Calculated mean nearest-neighbour distances of crystals that contain hafnium

This table holds calculated mean nearest-neighbour distances for 9 crystals that contain hafnium. The method is r2SCAN+rVV10, the unnamed program. The mean atomic mass follows directly from each formula.

```
crystal,mean atomic mass (u),mean nearest-neighbour distance (Å)
MgHfAl2O6 (R32),35.28,1.900
HfSiO4 (I4_1/amd),45.10,1.703
HfGeO4 (P-6m2),52.52,1.777
MgHfN2 (P3m1),57.70,2.070
HfTl4SnF12 (P-3m1),74.59,2.171
Hf3SnSe2S6 (C2/m),83.71,2.566
HfN (rock salt),96.25,2.257
HfPtSe2S2 (P2/m),99.27,2.484
HfPd3 (R-3m),124.44,2.776
```

The mean nearest-neighbour distance is largest for HfPd3 and smallest for HfSiO4, at 2.776 Å and 1.703 Å. In most cases, the crystals with the higher mean atomic mass also have the larger mean nearest-neighbour distance. HfSiO4 and MgHfAl2O6 run against this: HfSiO4 has the higher mean atomic mass (45.10 u against 35.28 u), yet its mean nearest-neighbour distance is smaller (1.703 Å against 1.900 Å).

Not all of these crystals need be makeable, and calculations of this kind cannot tell. Some exist only on paper.